The table below holds the elastic constant C11, density, Poisson's ratio and elastic constant C44 of 6 crystals of space group Fm-3m. All values were calculated with PBE in SIESTA 5.4.2.

```
crystal     C11 (GPa)  density (g/cm³)  Poisson's ratio  C44 (GPa)
Cs2GaTlF6        73.0              5.4           0.3279      10.60
Cs2InSbBr6       46.4              4.1           0.3360       2.98
Cs2MoCl6         16.4              3.3           0.3067       6.77
NaSbF6           62.6              2.8           0.3460       2.58
NaAsF6           59.3              2.6           0.3578       2.09
Li3Mg            20.3              0.9           0.3467      17.75
```

A higher Poisson's ratio mostly goes with a lower density. A counterexample is Cs2GaTlF6, whose Poisson's ratio of 0.3279 is higher than the 0.3067 of Cs2MoCl6, while its density, 5.4 g/cm³, is higher than the 3.3 g/cm³ found for Cs2MoCl6. Of the crystals listed, Cs2GaTlF6 has the highest density, at 5.4 g/cm³, and Li3Mg the lowest density, at 0.9 g/cm³.